This table reports the volume per atom, formation energy and density of 18 crystals that contain nitrogen, calculated with WC using SIESTA 5.4.2. No calculation is involved in the mean atomic mass, which follows from the composition given by the formula.

\begin{tabular}{lrrrrr}
\hline
crystal & structure & volume per atom (Å³) & mean atomic mass (u) & formation energy (eV/atom) & density (g/cm³) \\
\hline
TaW2N3 & P-62m & 10.355 & 98 & -0.8447 & 15.8 \\
ZrW2N3 & Immm & 10.710 & 83 & -0.8845 & 12.9 \\
Ta5Nb3N8 & Amm2 & 10.547 & 81 & -1.4988 & 12.7 \\
Hf3Nb2MoN6 & P-3m1 & 10.943 & 75 & -1.6598 & 11.4 \\
ZrHfCN & C2/m & 12.167 & 74 & -1.6538 & 10.1 \\
HfIn3N4 & Pm-3m & 12.957 & 72 & -0.4224 & 9.3 \\
TiWCN & R3m & 10.011 & 64 & -0.9264 & 10.7 \\
AlGa2InAs2N2 & Pc & 17.717 & 57 & -0.3606 & 5.4 \\
AlIn3N4 & R3m & 14.450 & 53 & -0.4359 & 6.1 \\
Al2GaAs2N & P3m1 & 18.735 & 48 & -0.3811 & 4.2 \\
ScInN2 & R-3m & 11.999 & 47 & -1.1262 & 6.5 \\
Sc4In3N7 & R-3m & 11.912 & 44 & -1.3083 & 6.2 \\
AlGa2BAs2N2 & P3m1 & 14.697 & 44 & -0.3347 & 5.0 \\
Y3AlN4 & R-3m & 12.911 & 44 & -1.8278 & 5.6 \\
Zn3MoN4 & P2\_1 & 12.360 & 44 & -0.2990 & 5.8 \\
AlGa2N3 & P3m1 & 11.216 & 35 & -1.0682 & 5.1 \\
ZrSiN2O & Cc & 15.445 & 33 & -1.9646 & 3.5 \\
Y2Si3N4O3 & P-42\_1m & 11.722 & 31 & -2.3209 & 4.3 \\
\hline
\end{tabular}

Crystals with a larger volume per atom tend to have a lower density. Compared with AlGa2N3, HfIn3N4 has a larger volume per atom (12.957 Å³ vs. 11.216 Å³) and still a higher density (9.3 g/cm³ vs. 5.1 g/cm³), contrary to the trend. Although HfIn3N4 has the larger volume per atom, it is the denser of the two, because its atoms are heavier on average (72 u against 35 u for AlGa2N3). Density is the mean atomic mass divided by the volume per atom, and here the difference in mass outweighs the difference in volume. A further counterexample is given by AlIn3N4 relative to Y2Si3N4O3. Here the larger volume per atom belongs to AlIn3N4 (14.450 Å³ vs. 11.722 Å³), and yet AlIn3N4 has a higher density, 6.1 g/cm³ as opposed to 4.3 g/cm³. Despite its larger volume per atom, AlIn3N4 is denser than Y2Si3N4O3. The reason is the heavier average atom of AlIn3N4, at 53 u compared with 31 u, since density is mean atomic mass over volume per atom.